We calculated the volume per atom and formation energy of 13 crystals of space group P6/mmm. The method was LDA, and the program was CP2K 2026.2. The column for mean atomic mass needs no calculation. The formula of each crystal determines it.

<table>
<tr><th>crystal</th><th>volume per atom (Å³)</th><th>formation energy (eV/atom)</th><th>mean atomic mass (u)</th></tr>
<tr><td>TlSb2</td><td>27.47</td><td>0.08</td><td>149.30</td></tr>
<tr><td>Mg2Bi</td><td>25.46</td><td>0.02</td><td>85.86</td></tr>
<tr><td>KIn9Ni2</td><td>22.71</td><td>-0.16</td><td>99.16</td></tr>
<tr><td>KIn9Co2</td><td>22.26</td><td>-0.12</td><td>99.20</td></tr>
<tr><td>LaCu2</td><td>19.48</td><td>-0.17</td><td>88.67</td></tr>
<tr><td>Si2Sn</td><td>19.27</td><td>0.46</td><td>58.29</td></tr>
<tr><td>KGa9Co2</td><td>16.51</td><td>-0.27</td><td>65.37</td></tr>
<tr><td>ScP2</td><td>15.71</td><td>-0.62</td><td>35.63</td></tr>
<tr><td>ZrP2</td><td>15.61</td><td>-0.47</td><td>51.06</td></tr>
<tr><td>LaCu5</td><td>14.89</td><td>-0.13</td><td>76.11</td></tr>
<tr><td>LaNi3Cu2</td><td>13.80</td><td>-0.21</td><td>73.68</td></tr>
<tr><td>ScB2</td><td>9.57</td><td>-0.93</td><td>22.19</td></tr>
<tr><td>AlB2</td><td>8.21</td><td>-0.07</td><td>16.20</td></tr>
</table>

The volume per atom of TlSb2 is the largest in this set, at 27.47 Å³. At the other end, AlB2 has a volume per atom of 8.21 Å³. The volume per atom generally increases with the mean atomic mass. This holds for most, though not necessarily all, of the crystals.

LaCu5 and Si2Sn run against this trend. LaCu5 has the higher mean atomic mass (76.11 u against 58.29 u). Yet its volume per atom is smaller, at 14.89 Å³ against 19.27 Å³. Another exception is found for LaNi3Cu2 and ScP2. The mean atomic mass of LaNi3Cu2 is higher, at 73.68 u compared with 35.63 u for ScP2. Yet the volume per atom of LaNi3Cu2 is smaller, at 13.80 Å³ compared with 15.71 Å³.

Measured volumes are usually slightly larger than those from LDA. The calculated densities are correspondingly slightly higher than measured ones.